# A table of films with (11-20) faces with their band gap, ionisation energy, surface energy and mean nearest-neighbour distance

The following table holds 15 films with (11-20) faces. For each of them the band gap, ionisation energy, surface energy and mean nearest-neighbour distance were calculated with PBEsol, and the program used was GPAW.

<table>
<tr><th>crystal</th><th>crystal structure</th><th>film</th><th>band gap (eV)</th><th>ionisation energy (eV)</th><th>surface energy (J/m²)</th><th>mean nearest-neighbour distance (Å)</th></tr>
<tr><td>RbKCl2(11-20)</td><td>R-3m</td><td>11.3 Å</td><td>4.331</td><td>5.714</td><td>0.254</td><td>3.09</td></tr>
<tr><td>Pb2SeS(11-20)</td><td>R-3m</td><td>8.5 Å</td><td>1.120</td><td>4.683</td><td>0.350</td><td>2.76</td></tr>
<tr><td>KBiS2(11-20)</td><td>R-3m</td><td>12.3 Å</td><td>1.754</td><td>4.464</td><td>0.397</td><td>2.74</td></tr>
<tr><td>Tl3AsSe3(11-20)</td><td>R3m</td><td>4.9 Å</td><td>1.653</td><td>4.549</td><td>0.247</td><td>2.66</td></tr>
<tr><td>SnPbSeS(11-20)</td><td>R3m</td><td>6.3 Å</td><td>0.287</td><td>4.289</td><td>0.462</td><td>2.64</td></tr>
<tr><td>CdPbSeS(11-20)</td><td>R3m</td><td>4.0 Å</td><td>1.690</td><td>5.130</td><td>0.203</td><td>2.57</td></tr>
<tr><td>Mg2AsI(11-20)</td><td>R3m</td><td>4.4 Å</td><td>1.906</td><td>5.276</td><td>0.316</td><td>2.56</td></tr>
<tr><td>GaAlAs2(11-20)</td><td>R3m</td><td>12.0 Å</td><td>0.872</td><td>5.155</td><td>0.760</td><td>2.45</td></tr>
<tr><td>Ga3AlAs4(11-20)</td><td>P3m1</td><td>8.0 Å</td><td>1.378</td><td>5.303</td><td>0.628</td><td>2.44</td></tr>
<tr><td>Zn2AsI(11-20)</td><td>P3m1</td><td>4.2 Å</td><td>2.657</td><td>5.733</td><td>0.229</td><td>2.42</td></tr>
<tr><td>CdZnS2(11-20)</td><td>P3m1</td><td>7.9 Å</td><td>2.135</td><td>6.137</td><td>0.373</td><td>2.33</td></tr>
<tr><td>Ga2CS(11-20)</td><td>R3m</td><td>5.3 Å</td><td>0.354</td><td>4.925</td><td>1.236</td><td>2.06</td></tr>
<tr><td>ScAlInN3(11-20)</td><td>P3m1</td><td>6.2 Å</td><td>0.331</td><td>4.474</td><td>2.129</td><td>2.02</td></tr>
<tr><td>TiSiC2(11-20)</td><td>P3m1</td><td>9.7 Å</td><td>0.953</td><td>4.305</td><td>2.045</td><td>1.88</td></tr>
<tr><td>AlBN2(11-20)</td><td>R3m</td><td>8.5 Å</td><td>2.411</td><td>5.067</td><td>1.304</td><td>1.60</td></tr>
</table>

If we compare two crystals, the one with the larger band gap will in most cases also have the higher ionisation energy. KBiS2(11-20) and GaAlAs2(11-20) go against this. Although KBiS2(11-20) has the larger band gap of the two (1.754 eV and 0.872 eV), its ionisation energy of 4.464 eV is lower than the 5.155 eV of GaAlAs2(11-20). Compare also AlBN2(11-20) with Ga3AlAs4(11-20): with 2.411 eV against 1.378 eV, the band gap of AlBN2(11-20) is larger, and still the ionisation energy of AlBN2(11-20) is lower, at 5.067 eV against 5.303 eV for Ga3AlAs4(11-20). Of all the crystals in the table, RbKCl2(11-20) has the largest band gap, 4.331 eV, and SnPbSeS(11-20) the smallest, 0.287 eV.